# Tabulated volume per atom and minimum optical phonon frequency for crystals that contain iridium

Here we turn to 20 crystals that contain iridium. Their volume per atom and minimum optical phonon frequency, as listed in the table, come from calculations with CHGNet 0.3.0 performed in the chgnet package.

| crystal | volume per atom (Å³) | min. optical phonon at Γ (cm⁻¹) |
|---|---|---|
| VIr3O6 (R3) | 10.933 | 108.6 |
| IrRu (WC type) | 14.203 | 95.8 |
| Sr3CoIrO6 (R-3c) | 13.902 | 78.7 |
| Cu2Ir (CdI2 type) | 13.139 | 72.2 |
| IrSi (P2_13) | 13.581 | 70.6 |
| Sr3FeIrO6 (R-3c) | 13.993 | 69.9 |
| IrMo3 (Pm-3n) | 15.474 | 67.5 |
| Nb3Ir (Pm-3n) | 17.378 | 62.8 |
| VIrO4 (Cmmm) | 10.668 | 56.4 |
| NbVIr2O8 (Immm) | 11.345 | 54.6 |
| TaIrO4 (Cmmm) | 11.634 | 36.8 |
| TaIr2RuO8 (Cmm2) | 11.265 | 35.2 |
| TaIr3 (Cu3Au type) | 15.147 | 33.5 |
| IrSn (NiAs type) | 20.006 | 31.5 |
| V3Ir (Pm-3n) | 13.685 | 14.8 |
| VIr2RuO8 (Cmm2) | 10.788 | -28.8 |
| FeIr3 (Cu3Au type) | 13.719 | -40.9 |
| IrRuO4 (Cmmm) | 10.856 | -71.2 |
| IrWO5 (Amm2) | 13.732 | -76.7 |
| TiIr2WO8 (Pm) | 11.233 | -106.9 |

The highest minimum optical phonon frequency in the table, 108.6 cm⁻¹, belongs to VIr3O6, whereas TiIr2WO8 has the lowest, -106.9 cm⁻¹. In this set, knowing the minimum optical phonon frequency of a crystal says little about its volume per atom.

By convention, the table lists imaginary phonon frequencies as negative numbers. A structure that shows one is therefore not stable in the form in which it was computed.